**Net spin moment per atom and density of states near the Fermi level of films with (001) faces**

For 9 films with (001) faces, we calculated the net spin moment per atom and density of states near the Fermi level. The calculations used PBE and were carried out in FLEUR MaX-R8.1. The crystal structures were relaxed beforehand with PBEsol.

| crystal | crystal structure | film | net moment per atom (μB) | DOS within 0.2 eV of the Fermi level (states/eV per atom) |
|---|---|---|---|---|
| TiWMoSi6(001) | – | 10 Å, Ti at the surface | 0.00 | 0.58 |
| Fe(001) | bcc | 10.1 Å | 2.42 | 1.18 |
| CoCu2(001) | I4/mmm | 22.0 Å | 0.53 | 0.82 |
| MnAu2(001) | I4/mmm | 4.3 Å | 1.49 | 0.42 |
| MnS(001) | – | 12 Å, Mn at the surface | 2.10 | 0.61 |
| Ni(001) | fcc | 12.1 Å | 0.66 | 1.61 |
| Mn2AlInGe2(001) | – | 12 Å, In at the surface | 0.55 | 0.48 |
| Fe2Co4Pd3(001) | – | 12 Å, Fe at the surface | 1.57 | 1.23 |
| Ni2Pt(001) | – | 12 Å, Ni at the surface | 0.57 | 1.63 |

Fe(001) has the largest net spin moment per atom in the table. The smallest belongs to TiWMoSi6(001). Knowing the net spin moment per atom of a crystal here says little about its density of states near the Fermi level.